# Calculated maximum shift of a host atom and defect formation energy for point defects in crystals that contain zirconium

The table gives calculated maximum shift of a host atom and defect formation energy for 13 point defects in crystals that contain zirconium. The calculations were done in SevenNet at the SevenNet-l3i5 level.

```
crystal     crystal structure                                             defect  max. shift of a host atom (Å)  defect formation energy (eV)
ZrHfSi2O8                 I-4  Hf-on-Si antisite (site 1 of 2), cell of 24 atoms                           0.28                        -1.302
Zr2Sn2SeS7                 Cm                  Sn interstitial, cell of 25 atoms                           0.29                        -0.429
K2ZrSb2S6                 P-3                  Sb interstitial, cell of 34 atoms                           0.22                         1.234
ZrTi3Si8                 C222         Si vacancy (site 1 of 3), cell of 23 atoms                           0.15                         1.622
ScZrCo4                 F-43m                       Co vacancy, cell of 23 atoms                           0.05                         1.720
ZrO2                 P4_2/nmc                   O interstitial, cell of 25 atoms                           1.17                         1.730
Zr2CuSb3                P-4m2         Sb vacancy (5-fold site), cell of 23 atoms                           0.07                         2.015
Zr2Hf2C3N                R-3m                   N interstitial, cell of 33 atoms                           0.18                         2.066
SrZrTeO6                 P312                        O vacancy, cell of 26 atoms                           0.44                         2.945
Zr2Hf2CN3               P-3m1                       Zr vacancy, cell of 31 atoms                           0.11                         4.001
ZrHf3O8                  Amm2                  Zr interstitial, cell of 25 atoms                           0.26                         4.593
Ba2ZrTiO6               Fm-3m                       Ba vacancy, cell of 29 atoms                           0.09                         8.217
Zr3HfO8                  Amm2         Zr vacancy (site 2 of 2), cell of 23 atoms                           0.34                        15.593
```

The highest defect formation energy we found belongs to the Zr vacancy in Zr3HfO8, at 15.593 eV. The lowest belongs to the Hf-on-Si antisite in ZrHfSi2O8, at -1.302 eV. The defect formation energy and the maximum shift of a host atom do not seem to be connected in any clear way here. The Co vacancy in ScZrCo4 (1.720 eV) and the O interstitial in ZrO2 (1.730 eV) hardly differ in defect formation energy. Their maximum shifts of a host atom, however, are 0.05 Å and 1.17 Å. For these neutral defects, the energies assume that atoms are exchanged with the pure elements.